The table gives calculated values of the surface energy, electron affinity, mean nearest-neighbour distance and ionisation energy for 9 films with (001) faces that contain nitrogen. The calculations were done in the unnamed plane-wave code with PBEsol.

```
crystal,crystal structure,film,surface energy (J/m²),electron affinity (eV),mean nearest-neighbour distance (Å),ionisation energy (eV)
Ca2VN3(001),C2/c,11.5 Å,1.15,2.9,1.9647,4.52
SiGeN2O(001),P2_1,19.2 Å,1.58,3.7,1.6991,6.54
BeInN(001),Cmce,7.5 Å,1.61,4.3,1.8277,4.45
Sr2NF(001),Fd-3m,5.3 Å,0.49,1.6,2.4577,2.33
YSc2N3(001),Immm,9.8 Å,2.98,3.5,2.1502,3.63
ScN(001),rock salt,6.7 Å,1.36,3.5,2.1785,3.54
AlN(001),rock salt,22.2 Å,1.55,1.4,2.0173,4.73
GeN2(001),Pa-3,9.4 Å,1.82,3.9,1.6142,4.96
Ca2PN3(001),Cmce,5.6 Å,1.23,1.9,1.8541,4.22
```

Crystals with a larger mean nearest-neighbour distance mostly have a lower ionisation energy, although this is a tendency and not a strict rule. AlN(001) and BeInN(001) go against this tendency. AlN(001) has the larger mean nearest-neighbour distance of the two (2.0173 Å against 1.8277 Å), but its ionisation energy (4.73 eV) is higher than that of BeInN(001) (4.45 eV). SiGeN2O(001) has the highest ionisation energy in the table (6.54 eV), while the lowest ionisation energy belongs to Sr2NF(001) (2.33 eV).